Computed values of transverse speed of sound, Poisson's ratio, longitudinal speed of sound and elastic constant C44: crystals with the rock-salt structure

Calculations with LAK in VASP 6.6.1 gave the transverse speed of sound, Poisson's ratio, longitudinal speed of sound and elastic constant C44 shown here for 9 crystals with the rock-salt structure.

| crystal | transverse speed of sound (km/s) | Poisson's ratio | longitudinal speed of sound (km/s) | C44 (GPa) |
|---|---|---|---|---|
| MgO | 6.20 | 0.1817 | 9.9 | 162.86 |
| LaP | 3.12 | 0.2394 | 5.3 | 39.33 |
| NaBr | 2.61 | 0.2394 | 4.5 | 18.21 |
| LiBr | 2.27 | 0.2411 | 3.9 | 21.61 |
| HfC | 3.99 | 0.1857 | 6.4 | 192.67 |
| TiN | 5.98 | 0.2228 | 10.0 | 164.07 |
| NaCl | 3.15 | 0.2262 | 5.3 | 21.14 |
| TaC | 4.01 | 0.2199 | 6.7 | 189.10 |
| NiO | 4.13 | 0.2915 | 7.6 | 92.28 |

Where the longitudinal speed of sound is higher, the elastic constant C44 is mostly higher as well. The tendency does not hold in every case. Compare MgO and HfC: the former has the higher longitudinal speed of sound (9.9 km/s against 6.4 km/s), but its elastic constant C44 is lower (162.86 GPa against 192.67 GPa). NaBr has the lowest elastic constant C44 in the table, at 18.21 GPa. The highest elastic constant C44, 192.67 GPa, is found for HfC.